We report the electron affinity, ionisation energy, mean nearest-neighbour distance and surface energy of 10 films that contain mercury. Every value results from a calculation with PBEsol in Quantum ESPRESSO.

| crystal | crystal structure | film | electron affinity (eV) | ionisation energy (eV) | mean nearest-neighbour distance (Å) | surface energy (J/m²) |
|---|---|---|---|---|---|---|
| Zn4HgS5(11-20) | R3m | 7.7 Å | 4.144 | 5.955 | 2.29 | 0.402 |
| HgTe(110) | zinc blende | 6.9 Å | 4.142 | 4.862 | 2.77 | 0.198 |
| Hg2SeS(110) | Pmc2_1 | 11.0 Å | 4.985 | 5.387 | 2.52 | 0.177 |
| HgCdTe2(11-20) | P3m1 | 6.9 Å | 3.896 | 5.300 | 2.77 | 0.201 |
| HgS(10-10) | P6_3mc | 3.6 Å | 4.311 | 5.060 | 2.35 | 0.225 |
| Zn3Hg2SeS4(010) | Imm2 | 4.0 Å | 3.840 | 5.368 | 2.31 | 0.292 |
| Hg3SeS2(100) | I-4m2 | 6.3 Å | 4.686 | 5.388 | 2.52 | 0.255 |
| Hg2TeS(11-20) | R3m | 4.4 Å | 4.012 | 5.259 | 2.55 | 0.112 |
| Zn3CdHgSe5(100) | Imm2 | 6.2 Å | 4.126 | 5.326 | 2.46 | 0.375 |
| Hg3Te2Se(100) | I-4m2 | 4.5 Å | 4.081 | 5.045 | 2.67 | 0.148 |

A higher surface energy mostly goes with a smaller mean nearest-neighbour distance in this set. One exception is HgTe(110): its surface energy is higher than that of Hg2TeS(11-20) (0.198 J/m² against 0.112 J/m²), yet its mean nearest-neighbour distance is larger (2.77 Å against 2.55 Å). For the 3 entries that contain zinc, the average surface energy comes to 0.356 J/m², while the remaining entries average 0.188 J/m². Zn4HgS5(11-20) has the highest surface energy in the table (0.402 J/m²), and Hg2TeS(11-20) has the lowest surface energy (0.112 J/m²).